## Minimum optical phonon frequency and density of crystals that contain nitrogen

Below are minimum optical phonon frequency and density for 17 crystals that contain nitrogen. They come from calculations with SevenNet-l3i5, carried out in SevenNet.

\begin{tabular}{lrrr}
\hline
crystal & structure & min. optical phonon at Γ (cm⁻¹) & density (g/cm³) \\
\hline
Ti2Al3N3O4 & I-4m2 & -311.6 & 3.528 \\
MgTiN2 & P6\_3/mmc & -46.5 & 4.114 \\
Ti3SiCN3 & P4mm & -308.9 & 5.007 \\
Ga7As5N2 & R3m & 28.5 & 5.275 \\
In2PN & R3m & 63.3 & 5.549 \\
TiCrN2 & Pmm2 & 165.3 & 5.989 \\
Ti3NbN4 & Pm-3m & 162.5 & 6.067 \\
Ga3InN4 & P-4m2 & 107.9 & 6.175 \\
Ga3In2N5 & C2 & 128.6 & 6.316 \\
Gd2I2NCl & P-4m2 & -180.6 & 6.362 \\
Ti2Nb3VN6 & P3m1 & 72.0 & 6.924 \\
Ti2VMo2N5 & R3m & -105.1 & 6.994 \\
Tl3Se3N & R3m & -354.7 & 7.526 \\
Nb2CrN3 & P-6m2 & -82.5 & 7.624 \\
HfV2CN2 & P3m1 & -212.8 & 8.995 \\
Zr2Hf3B4N & R3m & 80.7 & 9.297 \\
Zr2Hf3N5 & Immm & 86.2 & 11.001 \\
\hline
\end{tabular}

In this table I see no clear relation between minimum optical phonon frequency and density. Taking the 3 crystals that contain hafnium separately, their mean density comes to 9.764 g/cm³, while the others average 5.961 g/cm³. The highest density in the table belongs to Zr2Hf3N5 (11.001 g/cm³), the lowest to Ti2Al3N3O4 (3.528 g/cm³).

A reminder on reading the phonon table: frequencies given as negative numbers are imaginary frequencies, and they show that the structure is unstable in this form. The calculations do not establish that each of these crystals can be made. Some of them are, for now, only on paper.